**Crystals that contain nitrogen: band gaps**

Calculated band gaps are given for 10 crystals that contain nitrogen. The calculations used optB86b-vdW and were run in VASP 6.6.1. The crystal structures had been relaxed with rev-vdW-DF2 before these calculations. Unlike the other columns, the mean atomic mass is obtained from the formula and not computed.

```
crystal    structure  mean atomic mass (u)  band gap (eV)
InB3As2N2       Pmm2                  40.6          0.000
BSbN2          P-3m1                  40.1          1.574
InBN2          P-3m1                  38.4          0.000
GaB3As2N2       Pmm2                  35.0          0.295
ScBN2          P-3m1                  20.9          0.000
InB7N8          Cmm2                  18.9          2.452
B6AsN5           R32                  17.5          1.653
AlBN2          P-3m1                  16.5          1.996
B6PN5            R32                  13.8          1.918
BN               R3m                  12.4          4.088
```

There is a tendency for the mean atomic mass to be lower in crystals whose band gap is larger, with some exceptions. BSbN2 and ScBN2 do not follow this tendency. BSbN2 has the larger band gap (1.574 eV against 0.000 eV), but its mean atomic mass (40.1 u) is higher than that of ScBN2 (20.9 u). Another case: with band gap values of 2.452 eV for InB7N8 and 1.918 eV for B6PN5, InB7N8 has the larger band gap, while its mean atomic mass of 18.9 u is higher than the value of 13.8 u found for B6PN5.